This table gathers the gap between filled and empty levels, outward shift of the neighbours and maximum shift of a host atom of 17 point defects in crystals that contain tungsten, all computed at the GFN1-xTB level with tblite.

```
crystal    crystal structure                                                               defect  gap between filled and empty levels (eV)  mean outward shift of neighbours (Å)  max. shift of a host atom (Å)
WS2                 P6_3/mmc                                          W vacancy, cell of 23 atoms                                       0.0                                 0.012                          0.096
W3MoSe2S6               P3m1                            W vacancy (site 2 of 3), cell of 35 atoms                                       0.0                                -0.046                          0.102
WSe2                P6_3/mmc  W vacancy, −3% biaxial strain in the (0001) plane, cell of 23 atoms                                       0.0                                -0.161                          0.169
WMoSe2S2                P3m1                           Se vacancy (site 4 of 4), cell of 35 atoms                                       0.1                                -0.153                          0.199
WMoSe3S                 P3m1                           Se vacancy (site 2 of 3), cell of 23 atoms                                       0.2                                -0.073                          0.100
W3MoS8                 P-6m2                            S vacancy (site 1 of 4), cell of 47 atoms                                       0.2                                -0.063                          0.075
WSeS                  P6_3mc                                         Se vacancy, cell of 23 atoms                                       0.2                                -0.074                          0.098
W2Se3S                Pmn2_1                           Se vacancy (site 3 of 3), cell of 23 atoms                                       0.3                                -0.074                          0.135
WMoSe4                 P-6m2                          Se vacancy (next to 3 Mo), cell of 23 atoms                                       0.3                                -0.166                          0.248
W3MoSe4S4               P3m1                           Se vacancy (site 2 of 4), cell of 35 atoms                                       0.7                                -0.127                          0.163
WMoS4                      –            S vacancy (next to 2 Mo and 1 W), sheet, cell of 35 atoms                                       1.1                                -0.089                          0.189
W2MoSe2S4               P3m1                     Mo-on-W antisite (site 1 of 2), cell of 36 atoms                                       1.1                                 0.027                          0.032
W3MoSe8                 Pmm2                     Mo-on-W antisite (site 1 of 3), cell of 24 atoms                                       1.2                                 0.029                          0.029
W3MoSe7S                P3m1                     S-on-Se antisite (site 7 of 7), cell of 36 atoms                                       1.2                                -0.034                          0.036
W4SeS7                     –                     S vacancy (site 2 of 3), sheet, cell of 35 atoms                                       1.4                                -0.061                          0.157
W4MoSe5S5                 Cm                     Se-on-S antisite (site 4 of 5), cell of 30 atoms                                       1.4                                 0.003                          0.037
W4Se3S5                   Cm                     S-on-Se antisite (site 3 of 3), cell of 24 atoms                                       1.7                                -0.016                          0.021
```

Among these crystals, the Se vacancy in WMoSe4 has the largest maximum shift of a host atom, at 0.248 Å, and the S-on-Se antisite in W4Se3S5 the smallest, at 0.021 Å. A larger outward shift of the neighbours usually goes along with a smaller maximum shift of a host atom, although the pattern is not strict. One departure from the rule concerns the S vacancy in W4SeS7 and the Se vacancy in WSeS. Although the S vacancy in W4SeS7 has the larger outward shift of the neighbours (-0.061 Å, compared with -0.074 Å), its maximum shift of a host atom of 0.157 Å is larger than the 0.098 Å of the Se vacancy in WSeS.